**Comparing ionisation energy and band gap across films with (11-20) faces that contain arsenic**

All of the numbers in the following table come from calculations with PBE+D3(BJ), run in CP2K. They give the ionisation energy and band gap of 7 films with (11-20) faces that contain arsenic. The geometry of each crystal was taken from a previous relaxation, which used PBEsol as its method.

| crystal | crystal structure | film | ionisation energy (eV) | band gap (eV) |
|---|---|---|---|---|
| LaZnAgAs2(11-20) | P3m1 | 6.4 Å | 3.807 | 0.4 |
| Al2Ga2SbAs3(11-20) | R3m | 10.2 Å | 4.891 | 0.5 |
| In2SbAs(11-20) | R3m | 11.2 Å | 4.577 | 0.6 |
| Cd2AsCl(11-20) | R3m | 8.8 Å | 5.096 | 0.9 |
| Mg2AsI(11-20) | R3m | 11.0 Å | 5.050 | 1.3 |
| Al2In3Sb4As(11-20) | R3m | 4.4 Å | 4.963 | 1.3 |
| In2AsN(11-20) | P3m1 | 3.9 Å | 5.085 | 1.4 |

As a rule of thumb for this table, a higher ionisation energy mostly comes with a larger band gap, even if not every pair of crystals follows it. Not every pair follows the trend, however. Cd2AsCl(11-20) has a higher ionisation energy than Mg2AsI(11-20), with 5.096 eV compared with 5.050 eV, but its band gap of 0.9 eV is smaller than the 1.3 eV of Mg2AsI(11-20).

A similar ionisation energy does not guarantee a similar band gap, as Cd2AsCl(11-20) and In2AsN(11-20) show. With 5.096 eV and 5.085 eV, their ionisation energy hardly differs, but the band gap is 0.9 eV and 1.4 eV respectively. Reading down the column, we find that the ionisation energy is highest for Cd2AsCl(11-20), at 5.096 eV, and lowest for LaZnAgAs2(11-20), at 3.807 eV.